### Crystals of two elements: Young's modulus and transverse speed of sound

Table below has 7 crystals of two elements. Columns: Young's modulus and transverse speed of sound. All values calculated with PBE+D3 in GPAW.

```
crystal               Young's modulus (GPa)  transverse speed of sound (km/s)
BaHg (CsCl type)                      37.30                             1.377
LiPb (CsCl type)                      40.04                             1.364
InSb (wurtzite)                       52.14                             1.899
Mg2Sn (antifluorite)                  61.11                             2.578
GaAs (wurtzite)                      100.08                             2.801
Mg2Ge (antifluorite)                 104.38                             3.758
Mg2Si (antifluorite)                 112.23                             4.830
```

Where the Young's modulus is higher, the transverse speed of sound is mostly higher as well. Compare LiPb and BaHg. LiPb has the higher Young's modulus, 40.04 GPa against 37.30 GPa. But its transverse speed of sound is lower, 1.364 km/s against 1.377 km/s.